# Crystals of space group R3 that contain oxygen: effective electron mass and net spin moment per atom

Below are effective electron mass and net spin moment per atom of 9 crystals of space group R3 that contain oxygen, calculated with PBE using VASP.

| crystal | electron mass (mₑ) | net moment per atom (μB) |
|---|---|---|
| Hf2MnZnO6 | 0.5 | 0.5 |
| Cr2BiPO6 | 1.8 | 0.6 |
| Ni2PtTeO6 | 2.5 | 0.4 |
| Ti2MnCdO6 | 2.2 | 0.5 |
| BaHfMn2O6 | 2.7 | 0.2 |
| InFe2BiO6 | 1.4 | 0.0 |
| CrCuGe2O6 | 1.4 | 0.3 |
| GdGa3O6 | 0.3 | 0.7 |
| Fe2SnPbO6 | 1.0 | 0.0 |

There is no clear relation between the effective electron mass and the net spin moment per atom in this table.